**Minimum direct gaps of crystals that contain arsenic**

Below are the minimum direct gaps of 10 crystals that contain arsenic. The values come from LAK calculations done in VASP, not from measurement. The geometries used here come from an earlier relaxation with PBEsol. No calculation was needed for the mean atomic mass, which is given by the formula.

| crystal | structure | minimum direct gap (eV) | mean atomic mass (u) |
|---|---|---|---|
| In8Sb7As | Fmm2 | 0.35 | 115.36 |
| Cs4As3Cl3 | Cm | 0.64 | 86.28 |
| In7As2P5 | R3m | 1.10 | 79.18 |
| GaIn4As2P3 | R3m | 0.65 | 77.18 |
| B3BiSbAs | P3m1 | 0.94 | 73.02 |
| GaIn2AsP2 | I-4m2 | 1.40 | 72.71 |
| GaAlAs2 | Cm | 2.02 | 61.64 |
| GaBAs2 | R3m | 0.83 | 57.59 |
| AlBAs2 | P-4m2 | 1.06 | 46.91 |
| Mg3As2 | P-3m1 | 2.11 | 44.55 |

Mg3As2 has the largest minimum direct gap in the table, 2.11 eV, and In8Sb7As the smallest, 0.35 eV. In most cases, the crystal with the higher mean atomic mass has the smaller minimum direct gap. An example that does not fit is In7As2P5, whose mean atomic mass (79.18 u) is higher than that of GaBAs2 (57.59 u), although its minimum direct gap (1.10 eV) is larger than that of GaBAs2 (0.83 eV). Likewise, GaIn2AsP2 has a higher mean atomic mass than AlBAs2, at 72.71 u compared with 46.91 u, and still its minimum direct gap is larger, with 1.40 eV for GaIn2AsP2 against 1.06 eV for AlBAs2.